### Crystals of space group P4/nmm compared by volume per atom and formation energy

Values of volume per atom and formation energy were computed with PET-MAD-S 1.6 in UPET for 16 crystals of space group P4/nmm. They are listed below.

| crystal | volume per atom (Å³) | formation energy (eV/atom) |
|---|---|---|
| TiSiN2 | 8.821 | -1.05 |
| TaMoN | 12.382 | -0.89 |
| ScAgC2 | 12.864 | 0.11 |
| NbAlN | 13.213 | -0.70 |
| Be2CdGe2 | 15.462 | 0.31 |
| GaCuSi | 15.583 | 0.12 |
| CaBe2Ge2 | 15.843 | -0.30 |
| NbSiAs | 16.249 | -0.64 |
| Zn2SeS | 17.526 | -0.62 |
| YPt2SnP | 19.553 | -0.90 |
| NaAlGe | 20.942 | -0.26 |
| LaCu2Sn2 | 21.327 | -0.49 |
| ZrCuPb2 | 21.755 | -0.10 |
| NaAuSe | 21.958 | -0.55 |
| RbCaAs | 34.979 | -1.05 |
| CsNaSe | 38.392 | -0.98 |

The values show no clear connection between volume per atom and formation energy. The largest volume per atom in the table is that of CsNaSe, 38.392 Å³, and the smallest is that of TiSiN2, 8.821 Å³.